**Computed maximum zone-centre phonon frequency without LO shift and bulk modulus of crystals of space group R3m**

Below are maximum zone-centre phonon frequency without LO shift and bulk modulus of 10 crystals of space group R3m, calculated with PBE using the unnamed code.

\begin{tabular}{lrr}
\hline
crystal & max. phonon at Γ, no LO shift (cm⁻¹) & bulk modulus (GPa) \\
\hline
Si4SnC5 & 907.4 & 188.1 \\
Li4CuAgSb2 & 364.7 & 49.5 \\
Al2Ga3As4P & 421.7 & 66.2 \\
V2MnCoAs2 & 331.8 & 180.5 \\
Si6GeSnC6 & 855.2 & 162.3 \\
HgZnTe2 & 161.5 & 37.8 \\
Ge4SeS7 & 338.5 & 49.1 \\
CdHgTeSe & 148.4 & 38.5 \\
CdHgTeS & 240.4 & 39.7 \\
InAuSb2 & 154.5 & 45.4 \\
\hline
\end{tabular}

As a rule, the entries with a higher bulk modulus are also those with a higher maximum zone-centre phonon frequency without LO shift. Compare V2MnCoAs2 with Li4CuAgSb2. V2MnCoAs2 has the higher bulk modulus, 180.5 GPa against 49.5 GPa, and still its maximum zone-centre phonon frequency without LO shift of 331.8 cm⁻¹ is lower than the 364.7 cm⁻¹ of Li4CuAgSb2. Of all entries, Si4SnC5 has the highest bulk modulus (188.1 GPa) and HgZnTe2 the lowest (37.8 GPa). Averaged over the 3 crystals that contain mercury, the bulk modulus is 38.7 GPa. The remaining crystals average 105.9 GPa.